## Overview of density and mean nearest-neighbour distance in crystals that contain tantalum

The table lists the density and mean nearest-neighbour distance of 8 crystals that contain tantalum, calculated with EAM in LAMMPS. The column for mean atomic mass is derived from the formula alone.

\begin{tabular}{lrrrr}
\hline
crystal & structure & density (g/cm³) & mean nearest-neighbour distance (Å) & mean atomic mass (u) \\
\hline
Ti2TaCo6 & C222 & 8.798 & 2.55 & 70.03 \\
TaCo6W & P4/mmm & 12.129 & 2.58 & 89.80 \\
TaMo2 & Cmcm & 12.645 & 2.74 & 124.28 \\
TaWMo4 & Cmmm & 12.940 & 2.74 & 124.77 \\
TaMo & P4/mmm & 13.794 & 2.78 & 138.45 \\
TiTaW2 & Cmm2 & 14.775 & 2.75 & 149.12 \\
ZrTa2 & I4/mmm & 12.934 & 2.89 & 151.04 \\
TaW & P4/mmm & 18.052 & 2.78 & 182.39 \\
\hline
\end{tabular}

The mean nearest-neighbour distance ranges from 2.55 Å for Ti2TaCo6 to 2.89 Å for ZrTa2. As a tendency, the mean nearest-neighbour distance grows with the mean atomic mass across these crystals. TiTaW2 has a higher mean atomic mass than TaMo (149.12 u against 138.45 u), yet its mean nearest-neighbour distance is smaller: 2.75 Å against 2.78 Å.